This table collects minimum direct gap and ionisation energy for 13 films with (100) faces that contain antimony, all obtained from HSE06@PBE calculations in GPAW. The crystal structures were relaxed beforehand with a different method, r2SCAN.

```
crystal,crystal structure,film,minimum direct gap (eV),ionisation energy (eV)
BaCdSbF(100),P4/nmm,6.8 Å,0.96,3.5
NaMgSb(100),P4/nmm,11.5 Å,1.45,4.5
AlGa2Sb3(100),I-4m2,8.8 Å,1.21,4.9
AlGa2Sb2As(100),Imm2,8.6 Å,1.08,5.0
Al2InSb3(100),Imm2,8.9 Å,1.55,5.1
AlGa2SbAs2(100),I-4m2,8.2 Å,1.47,5.1
Ga3Sb2P(100),Imm2,8.3 Å,1.55,5.1
AlIn2Sb3(100),I-4m2,4.6 Å,1.61,5.2
Al2GaSbAs2(100),I-4m2,8.4 Å,1.69,5.2
Ga6Sb2AsP3(100),C2,12.3 Å,1.44,5.2
Al2GaSb2As(100),Imm2,8.6 Å,1.71,5.3
NaSbO3(100),Pnma,5.5 Å,2.97,7.4
BSbO4(100),I-4,9.6 Å,4.59,7.9
```

The extremes of minimum direct gap are 4.59 eV for BSbO4(100) and 0.96 eV for BaCdSbF(100). The minimum direct gap and the ionisation energy tend to rise together. Where the minimum direct gap is larger, the ionisation energy is mostly higher.

The tendency does not hold for Al2InSb3(100) and Ga6Sb2AsP3(100). Although Al2InSb3(100) has the larger minimum direct gap, 1.55 eV against 1.44 eV, its ionisation energy of 5.1 eV is lower than the 5.2 eV of Ga6Sb2AsP3(100). The comparison of NaMgSb(100) with AlGa2Sb2As(100) gives another exception. The values of minimum direct gap are 1.45 eV for NaMgSb(100) and 1.08 eV for AlGa2Sb2As(100), and those of ionisation energy are 4.5 eV and 5.0 eV. The minimum direct gap of NaMgSb(100) is thus larger, while its ionisation energy is lower.